**Calculated density of states near the Fermi level and degree of spin polarisation near the Fermi level of crystals of two elements**

For 8 crystals of two elements, we calculated the density of states near the Fermi level and degree of spin polarisation near the Fermi level with revPBE, using FLEUR. The results are collected in the table below. Relaxation of the crystal structures had been carried out earlier, with PBEsol. Only the mean atomic mass is not a computed quantity here, as it is determined by the formula.

| crystal | structure | DOS within 0.2 eV of the Fermi level (states/eV per atom) | mean atomic mass (u) | degree of spin polarisation (%) |
|---|---|---|---|---|
| Ni7Cu | Fm-3m | 1.32 | 59 | 73.29 |
| CoPt | WC type | 0.96 | 127 | 63.09 |
| MnNi | CsCl type | 0.75 | 57 | 64.39 |
| Fe2Ni5 | C2/m | 1.04 | 58 | 68.35 |
| CoPd | CsCl type | 1.53 | 83 | 87.49 |
| FePt | P4/mmm | 0.62 | 125 | 36.97 |
| NiPt | WC type | 1.64 | 127 | 74.57 |
| Fe3Co2 | I4/mmm | 0.64 | 57 | 54.02 |

In general, the degree of spin polarisation near the Fermi level is higher where the density of states near the Fermi level is higher, with some exceptions. An example that departs from the trend is CoPt. Its density of states near the Fermi level of 0.96 states/eV per atom lies above the 0.75 states/eV per atom of MnNi, yet its degree of spin polarisation near the Fermi level is lower: 63.09 % against 64.39 %. Among these crystals, CoPd has the highest degree of spin polarisation near the Fermi level, 87.49 %, and FePt the lowest, 36.97 %. The 3 crystals that contain iron have a mean degree of spin polarisation near the Fermi level of 53.11 %, the others one of 72.57 %.